Using UPET with PET-OMAD-S+D3(BJ), I calculated the Poisson's ratio, elastic constant C44, Young's modulus and bulk modulus of 11 crystals that contain sodium, and these are the values.

| crystal | structure | Poisson's ratio | C44 (GPa) | Young's modulus (GPa) | bulk modulus (GPa) |
|---|---|---|---|---|---|
| NaAlSi2N4 | I-4 | 0.322 | 126 | 203.44 | 190.1 |
| NaTaO3 | P4/mbm | 0.198 | 84 | 269.61 | 148.6 |
| NaTaSeS | P-6m2 | 0.239 | 51 | 130.63 | 83.3 |
| NaVSeS | P-6m2 | 0.229 | 50 | 129.53 | 79.7 |
| NaLi2As | Heusler | 0.183 | 41 | 76.42 | 40.1 |
| Na2O | Pn-3m | 0.296 | 37 | 43.59 | 35.6 |
| BaNa2S2 | P-3m1 | 0.274 | 25 | 54.04 | 39.8 |
| NaLiCl2 | P4/mmm | 0.236 | 17 | 52.36 | 33.0 |
| NaInCd2Se4 | I-42m | 0.409 | 12 | 24.26 | 44.5 |
| NaSrIn3P4 | P-43m | 0.389 | 10 | 35.59 | 53.4 |
| NaCdP | P6_3mc | 0.265 | 8 | 46.77 | 33.2 |

NaAlSi2N4 has the highest bulk modulus in the table (190.1 GPa), and NaLiCl2 has the lowest bulk modulus (33.0 GPa). In general, where the bulk modulus is higher, the elastic constant C44 tends to be higher too. Compared with Na2O, NaSrIn3P4 has a higher bulk modulus (53.4 GPa against 35.6 GPa) and still an elastic constant C44 that is lower (10 GPa against 37 GPa).